Crystals that contain gallium: mean nearest-neighbour distance, minimum optical phonon frequency, density and maximum zone-centre phonon frequency without LO shift

The table below lists the mean nearest-neighbour distance, minimum optical phonon frequency, density and maximum zone-centre phonon frequency without LO shift of 9 crystals that contain gallium. All values were calculated with PET-OMat-S in UPET 0.3.1.

| crystal | structure | mean nearest-neighbour distance (Å) | min. optical phonon at Γ (cm⁻¹) | density (g/cm³) | max. phonon at Γ, no LO shift (cm⁻¹) |
|---|---|---|---|---|---|
| GaInCu2O4 | P-3m1 | 1.92 | 36 | 6.08 | 689.57 |
| Y2Sc2GaN5 | R3m | 2.30 | 62 | 5.44 | 609.15 |
| GaCuSeS | Cc | 2.34 | 67 | 4.88 | 318.31 |
| Ga2InAsP2 | P3m1 | 2.42 | 51 | 4.57 | 347.97 |
| Cr2GaCo | Heusler | 2.54 | 160 | 7.65 | 264.55 |
| Ga6CoCu | P-6m2 | 2.54 | −32 | 7.00 | 194.96 |
| GaFe6Sn | P-6m2 | 2.54 | 117 | 8.28 | 282.89 |
| GaCoW2 | Heusler | 2.65 | 45 | 14.40 | 226.03 |
| Zr2HfGa | Heusler | 2.99 | 106 | 8.70 | 165.20 |

The mean nearest-neighbour distance and the maximum zone-centre phonon frequency without LO shift move mostly in opposite directions: a larger mean nearest-neighbour distance usually goes with a lower maximum zone-centre phonon frequency without LO shift. The mean nearest-neighbour distance of Ga2InAsP2 is larger than that of GaCuSeS, 2.42 Å compared with 2.34 Å, and still its maximum zone-centre phonon frequency without LO shift is higher: 347.97 cm⁻¹ for Ga2InAsP2, 318.31 cm⁻¹ for GaCuSeS.

The phonon frequencies are listed in the table below, and any negative entry is to be read as an imaginary frequency. Where such an entry appears, the structure is not stable in the form given.